For 9 crystals that contain lithium I computed the elastic constant C44, Young's modulus and elastic constant C12 with PBEsol in GPAW. The table gives the results. The mean atomic mass is not a calculated result but follows from the formula.

```
crystal        structure  C44 (GPa)  Young's modulus (GPa)  mean atomic mass (u)  C12 (GPa)
LiIn           CsCl type      41.93                   54.6                    61       32.7
Li3BrCl2          I4/mmm      22.39                   54.1                    29       17.7
LiMgSn      half-Heusler      15.45                   37.5                    50       28.6
LiGaS2             P-3m1      23.55                   89.5                    35       55.4
Li2MgPb         P6_3/mmc      13.90                   51.6                    61       28.7
CaLi3GaTe4         P-43m      14.06                   35.5                    71       24.7
LiZnP       half-Heusler      59.75                  132.0                    34       40.1
Li3Au         Cu3Au type      23.51                   43.5                    54       29.5
SrLi3GaTe4         P-43m       8.25                   25.9                    77       24.0
```

As a tendency, I see a higher elastic constant C44 in the crystals whose Young's modulus is higher. An exception to this tendency: Li2MgPb has a Young's modulus of 51.6 GPa, above the 37.5 GPa of LiMgSn, but its elastic constant C44 (13.90 GPa) is lower than that of LiMgSn (15.45 GPa).

The elastic constant C44 ranges from 8.25 GPa for SrLi3GaTe4 to 59.75 GPa for LiZnP. For the 3 crystals that contain gallium, the elastic constant C44 averages 15.29 GPa, while the others average 29.49 GPa.